# Calculated density, volume per atom and maximum zone-centre phonon frequency without LO shift of crystals that contain molybdenum

Calculations with r2SCAN in the unnamed code give the density, volume per atom and maximum zone-centre phonon frequency without LO shift of the 15 crystals that contain molybdenum shown in the table.

| crystal | structure | density (g/cm³) | volume per atom (Å³) | max. phonon at Γ, no LO shift (cm⁻¹) |
|---|---|---|---|---|
| NbAlMoC | P-6m2 | 6.8 | 13.892 | 634 |
| TiNb2MoN4 | P3m1 | 7.7 | 10.357 | 600 |
| PtWMo2 | P4/mmm | 15.3 | 15.448 | 233 |
| TaVMoP3 | P3m1 | 8.0 | 14.506 | 422 |
| NbMo2 | CdI2 type | 9.7 | 16.309 | 236 |
| Al5CuWMo | P4/mmm | 6.9 | 14.473 | 400 |
| NbMo | CsCl type | 9.4 | 16.680 | 255 |
| ZrMoN2 | P4/mmm | 8.1 | 11.073 | 490 |
| Mo2SiP | P-6m2 | 7.1 | 14.595 | 445 |
| Ta3Mo3N4 | P4mm | 12.7 | 11.576 | 613 |
| TaMo | CsCl type | 13.8 | 16.623 | 228 |
| TaW2Mo | P4mm | 16.4 | 16.269 | 252 |
| WMoSe6 | P4/n | 5.2 | 29.856 | 386 |
| PtRhMo2 | P4mm | 13.5 | 15.028 | 272 |
| MoB4 | Immm | 5.4 | 8.491 | 877 |

In most cases the density is lower where the maximum zone-centre phonon frequency without LO shift is higher. Ta3Mo3N4 departs from this: its maximum zone-centre phonon frequency without LO shift is higher than that of WMoSe6 (613 cm⁻¹ against 386 cm⁻¹), yet its density is higher (12.7 g/cm³ against 5.2 g/cm³). The mean density is 12.7 g/cm³ for the 4 crystals that contain tantalum and 8.6 g/cm³ for the remainder. The maximum zone-centre phonon frequency without LO shift of NbMo (255 cm⁻¹) is close to that of TaW2Mo (252 cm⁻¹), while the density is 9.4 g/cm³ and 16.4 g/cm³ respectively.